Calculations with SevenNet-l3i5 in SevenNet 0.13.0 were carried out for 9 crystals of space group R3m that contain phosphorus, and the resulting longitudinal speed of sound, Poisson's ratio and bulk modulus are collected in the table.

| crystal | longitudinal speed of sound (km/s) | Poisson's ratio | bulk modulus (GPa) |
|---|---|---|---|
| CdGeAsP | 3.801 | 0.34 | 45.8 |
| Al4Sb2AsP | 4.990 | 0.30 | 56.7 |
| In4BiAsP2 | 3.540 | 0.30 | 42.9 |
| Ga6InSb5P2 | 3.646 | 0.30 | 42.8 |
| AlBP2 | 7.928 | 0.29 | 101.0 |
| Al4InP5 | 6.601 | 0.28 | 74.4 |
| In7As3P4 | 4.271 | 0.28 | 53.1 |
| AlGa4AsP4 | 5.564 | 0.28 | 71.5 |
| Al2GaIn2P5 | 5.505 | 0.26 | 63.5 |

On the whole, bulk modulus increases along with longitudinal speed of sound: where the longitudinal speed of sound is higher, the bulk modulus is usually higher too. A counterexample is given by Ga6InSb5P2 and In4BiAsP2. Although Ga6InSb5P2 has the higher longitudinal speed of sound (3.646 km/s against 3.540 km/s), a lower bulk modulus is obtained for it (42.8 GPa against 42.9 GPa). In terms of bulk modulus, AlBP2 comes out on top with 101.0 GPa, and Ga6InSb5P2 at the bottom with 42.8 GPa. Calculations of this kind do not show whether all of these crystals can actually be made, and some of them exist only on paper.